The table lists the Poisson's ratio and transverse speed of sound of 12 crystals that contain indium, calculated with SevenNet-0+D3(BJ) in SevenNet.

```
crystal    structure  Poisson's ratio  transverse speed of sound (km/s)
Sc3InO6           Pc            0.309                             3.910
In4Te3S3          P1            0.373                             1.159
In2BiSb        P-4m2            0.377                             1.284
In2SiGeO7         Cm            0.339                             3.018
MgIn4CdO8      F-43m            0.356                             2.581
Sc2InN3         Immm            0.276                             4.133
Al2InAs3        Imm2            0.327                             2.354
GaInCu2O4      P-3m1            0.401                             2.187
Y2ScInN4         R3m            0.289                             3.585
AlGa2InO6      P-3m1            0.341                             3.371
CuInS2          Ama2            0.391                             1.790
ScInCu2O4       C2/m            0.394                             2.342
```

The Poisson's ratio is highest for GaInCu2O4, at 0.401, and lowest for Sc2InN3, at 0.276. Where the Poisson's ratio is higher, the transverse speed of sound tends to be lower. GaInCu2O4 goes against this: its Poisson's ratio is higher than that of In4Te3S3 (0.401 against 0.373), yet its transverse speed of sound is higher (2.187 km/s against 1.159 km/s). For the 3 crystals that contain copper, the Poisson's ratio averages 0.395. For the others it averages 0.332.